**Crystals that contain oxygen and their band gaps**

For 8 crystals that contain oxygen, the table gives band gaps. The values come from PBE calculations run in VASP. Before these calculations, all structures had been relaxed with PBEsol. Mean atomic masses come straight from the formulas, not from the calculations.

```
crystal    structure  mean atomic mass (u)  band gap (eV)
TaInO4      I4_1/amd                    60          2.797
LiMg6GaO8     P4/mmm                    22          2.667
AgNbO3           R-3                    50          2.280
WO3           P4/ncc                    58          1.111
SnO2          rutile                    50          1.049
ZrNbO4         P-4m2                    41          0.000
Ba2RuO4       I4/mmm                    63          0.000
TiWO4           Imm2                    49          0.000
```

Sorting the table by band gap leaves the mean atomic mass without any clear pattern.